For 7 films that contain chlorine, the minimum direct gap and ionisation energy given in the table were obtained from SCAN calculations performed with VASP. Structural relaxation preceded these calculations and was done with r2SCAN.

| crystal | crystal structure | film | minimum direct gap (eV) | ionisation energy (eV) |
|---|---|---|---|---|
| CuAgCl2(001) | – | 11 Å, Cu at the surface | 1.192 | 5.383 |
| YH2Cl(11-20) | P6/mmm | 15.2 Å | 1.385 | 4.798 |
| Ba2PCl(11-20) | R-3m | 9.2 Å | 1.522 | 3.026 |
| LiAgCl2(001) | – | 11 Å, Li at the surface | 3.741 | 5.680 |
| CsCl(110) | CsCl type | 14.1 Å | 5.145 | 5.690 |
| SrCl2(110) | fluorite | 17.1 Å | 5.306 | 6.466 |
| CaCl2(111) | fluorite | 7.6 Å | 5.883 | 7.726 |

Among the crystals in the table, CaCl2(111) has the highest ionisation energy (7.726 eV), whereas Ba2PCl(11-20) has the lowest (3.026 eV). The minimum direct gap and the ionisation energy tend to increase together, so that crystals whose minimum direct gap is larger mostly show a higher ionisation energy. This trend does not hold for every pair, however. Of Ba2PCl(11-20) and CuAgCl2(001), Ba2PCl(11-20) has the larger minimum direct gap (1.522 eV against 1.192 eV), yet its ionisation energy (3.026 eV) is lower than that of CuAgCl2(001) (5.383 eV).